Crystals that contain arsenic: calculated elastic constant C13, Young's modulus, mean nearest-neighbour distance and elastic constant C33

Consider the 7 crystals that contain arsenic in the table below, whose elastic constant C13, Young's modulus, mean nearest-neighbour distance and elastic constant C33 have been obtained from LDA calculations run in GPAW.

```
crystal            C13 (GPa)  Young's modulus (GPa)  mean nearest-neighbour distance (Å)  C33 (GPa)
GaInAsP (R3m)           40.4                     98                               2.4159        143
Ga4SbAs2P (P-42m)       53.8                    107                               2.4298        114
AlIn2AsP2 (I-4m2)       57.9                     92                               2.4618        101
Y4AsPS3 (P-6m2)         36.6                     89                               2.6819        143
Y4As2S3 (P-6m2)         37.2                     87                               2.6907        140
BaPdAs (P-6m2)          41.8                     75                               2.7817         97
SrAgAs (P6_3/mmc)       31.4                     95                               2.8010         73
```

The mean nearest-neighbour distance is largest for SrAgAs, at 2.8010 Å, and smallest for GaInAsP, at 2.4159 Å. There is a general tendency for the elastic constant C33 to be lower in crystals whose mean nearest-neighbour distance is larger, even if not every pair follows it. Y4AsPS3 and Ga4SbAs2P go against this tendency. Y4AsPS3 has the larger mean nearest-neighbour distance (2.6819 Å against 2.4298 Å), yet its elastic constant C33 is higher: 143 GPa against 114 GPa. Likewise, Y4As2S3 has a larger mean nearest-neighbour distance than AlIn2AsP2 (2.6907 Å versus 2.4618 Å), but its elastic constant C33 is higher, with 140 GPa for Y4As2S3 compared with 101 GPa for AlIn2AsP2.